# Band gap and surface energy across a set of films with (110) faces that contain tellurium

The table lists 6 films with (110) faces that contain tellurium together with their band gap and surface energy, as calculated with PBEsol in VASP 6.6.1.

| crystal | crystal structure | film | band gap (eV) | surface energy (J/m²) |
|---|---|---|---|---|
| GeSnTe2(110) | P4/mmm | 9.2 Å | 0.00 | 0.28 |
| TaTe4(110) | P4/mcc | 13.8 Å | 0.00 | 0.29 |
| Pb4TeSe2S(110) | P4mm | 12.3 Å | 0.71 | 0.19 |
| Pb3Te2Se(110) | I4/mmm | 12.7 Å | 0.92 | 0.20 |
| PbTe(110) | rock salt | 4.6 Å | 1.05 | 0.26 |
| KNaLi2Te2(110) | Pmma | 4.6 Å | 2.14 | 0.32 |

Put side by side, the band gap and surface energy values show no clear pattern.